## Calculated elastic constant C12 and volume per atom of crystals with the cubic perovskite structure

Here are the elastic constant C12 and volume per atom I calculated for 9 crystals with the cubic perovskite structure, using optB88-vdW as implemented in SIESTA. Unlike the other columns, the mean atomic mass was not calculated but simply taken from the formula.

| crystal | C12 (GPa) | volume per atom (Å³) | mean atomic mass (u) |
|---|---|---|---|
| RbHgBr3 | 18.2 | 34.8 | 105.15 |
| YAlO3 | 118.0 | 10.3 | 32.78 |
| BaTaO3 | 97.1 | 13.9 | 73.26 |
| LaGaO3 | 111.5 | 12.1 | 51.33 |
| SrTaO3 | 88.8 | 13.3 | 63.31 |
| KPbCl3 | 6.9 | 36.5 | 70.53 |
| CaTaO3 | 87.5 | 12.9 | 53.80 |
| KHgCl3 | 19.2 | 30.2 | 69.21 |
| GaBiO3 | 113.0 | 12.0 | 65.34 |

The volume per atom and the elastic constant C12 broadly run against each other here, so that a larger volume per atom usually comes with a lower elastic constant C12. Not every pair fits, though. BaTaO3 has a volume per atom of 13.9 Å³ and CaTaO3 one of 12.9 Å³, so BaTaO3 is the one with the larger volume per atom, and still its elastic constant C12 of 97.1 GPa is higher than the 87.5 GPa of CaTaO3. Among the crystals that contain oxygen, of which there are 6, the mean elastic constant C12 comes to 102.7 GPa. The other crystals have a mean of 14.8 GPa.